## Comparison of crystals of space group P3m1 by formation energy, band gap and lattice parameter a

All values below come from BLYP+D3 calculations in SIESTA and give the formation energy, band gap and lattice parameter a of 11 crystals of space group P3m1.

\begin{tabular}{lrrr}
\hline
crystal & formation energy (eV/atom) & band gap (eV) & a (Å) \\
\hline
GaInSb2 & -0.220 & 0.00 & 4.559 \\
GaInAs2 & -0.370 & 0.00 & 4.226 \\
Al2InBi3 & -0.149 & 0.00 & 4.670 \\
GaInN2 & -0.345 & 0.18 & 3.414 \\
GaInP2 & -0.379 & 0.29 & 4.071 \\
Al2InSb3 & -0.352 & 0.37 & 4.522 \\
Al3Sb2As & -0.503 & 0.54 & 4.303 \\
MgCd5S6 & -1.047 & 1.46 & 4.153 \\
MgZn5S6 & -1.161 & 2.40 & 3.864 \\
Ca2I3Br & -2.289 & 3.68 & 4.468 \\
Sr2I3Br & -2.382 & 4.03 & 4.806 \\
\hline
\end{tabular}

Splitting the table gives a mean band gap of 0.14 eV for the 6 crystals that contain indium and 2.42 eV for the rest. As a rule, where the band gap is larger, the formation energy is lower. Compare GaInN2 with GaInAs2: the band gap of GaInN2 is larger at 0.18 eV (against 0.00 eV), but its formation energy of -0.345 eV/atom is higher than the -0.370 eV/atom of GaInAs2.